The mean nearest-neighbour distance and maximum zone-centre phonon frequency without LO shift of 9 crystals of two elements have been calculated with PBEsol, using VASP. The results are collected in the following table.

```json
[
  {"crystal": "ThCd2 (P6/mmm)", "mean nearest-neighbour distance (Å)": 3.05, "max. phonon at Γ, no LO shift (cm⁻¹)": 150},
  {"crystal": "CuBr (Pa-3)", "mean nearest-neighbour distance (Å)": 2.43, "max. phonon at Γ, no LO shift (cm⁻¹)": 195},
  {"crystal": "ErMg (CsCl type)", "mean nearest-neighbour distance (Å)": 3.28, "max. phonon at Γ, no LO shift (cm⁻¹)": 207},
  {"crystal": "ScAg2 (I4/mmm)", "mean nearest-neighbour distance (Å)": 2.88, "max. phonon at Γ, no LO shift (cm⁻¹)": 219},
  {"crystal": "InSe (I4/mcm)", "mean nearest-neighbour distance (Å)": 2.81, "max. phonon at Γ, no LO shift (cm⁻¹)": 229},
  {"crystal": "BaF2 (fluorite)", "mean nearest-neighbour distance (Å)": 2.68, "max. phonon at Γ, no LO shift (cm⁻¹)": 246},
  {"crystal": "NbMo5 (Cmmm)", "mean nearest-neighbour distance (Å)": 2.70, "max. phonon at Γ, no LO shift (cm⁻¹)": 267},
  {"crystal": "NiAs3 (Im-3)", "mean nearest-neighbour distance (Å)": 2.36, "max. phonon at Γ, no LO shift (cm⁻¹)": 274},
  {"crystal": "SnF2 (P2_12_12_1)", "mean nearest-neighbour distance (Å)": 2.13, "max. phonon at Γ, no LO shift (cm⁻¹)": 414}
]
```

Where the mean nearest-neighbour distance is larger, the maximum zone-centre phonon frequency without LO shift is mostly lower. One exception is given by InSe, whose mean nearest-neighbour distance (2.81 Å) is larger than that of CuBr (2.43 Å) while its maximum zone-centre phonon frequency without LO shift (229 cm⁻¹) is higher than that of CuBr (195 cm⁻¹). The maximum zone-centre phonon frequency without LO shift ranges from 150 cm⁻¹ for ThCd2 to 414 cm⁻¹ for SnF2.